### Selected films that contain bismuth: calculated mean nearest-neighbour distance and minimum direct gap

Listed below are 11 films that contain bismuth with their mean nearest-neighbour distance and minimum direct gap. All values were computed with PBE using VASP 6.6.1.

| crystal | crystal structure | film | mean nearest-neighbour distance (Å) | minimum direct gap (eV) |
|---|---|---|---|---|
| BiSb3Te5Se(010) | Cm | 6.4 Å | 2.8407 | 0.242 |
| Bi2SbAs(11-20) | – | 9 Å, As at the surface | 2.8390 | 0.272 |
| BiSb(010) | P2_1/m | 6.7 Å | 2.8807 | 0.539 |
| InAu2BiSb2(11-20) | R3m | 4.6 Å | 2.7644 | 0.598 |
| AlGaBiAs(11-20) | R3m | 8.6 Å | 2.5568 | 0.612 |
| Al2InBi2As(010) | Cm | 8.9 Å | 2.6142 | 0.726 |
| Al2BiAs(11-20) | R3m | 8.6 Å | 2.5492 | 1.091 |
| Na2BiSbO4(100) | C2 | 14.7 Å | 2.1302 | 1.502 |
| BiSb3Te3Se3(010) | Cm | 4.2 Å | 2.6814 | 1.617 |
| NaBiSe2(001) | Fd-3m | 6.0 Å | 2.8112 | 1.668 |
| Bi2SeO2(101) | I4/mmm | 3.7 Å | 2.2993 | 1.916 |

The table shows a broad inverse relation between mean nearest-neighbour distance and minimum direct gap: a larger mean nearest-neighbour distance usually accompanies a smaller minimum direct gap. An exception is NaBiSe2(001): its mean nearest-neighbour distance is larger than that of AlGaBiAs(11-20) (2.8112 Å against 2.5568 Å), yet its minimum direct gap is larger (1.668 eV against 0.612 eV). The minimum direct gap ranges from 0.242 eV for BiSb3Te5Se(010) to 1.916 eV for Bi2SeO2(101).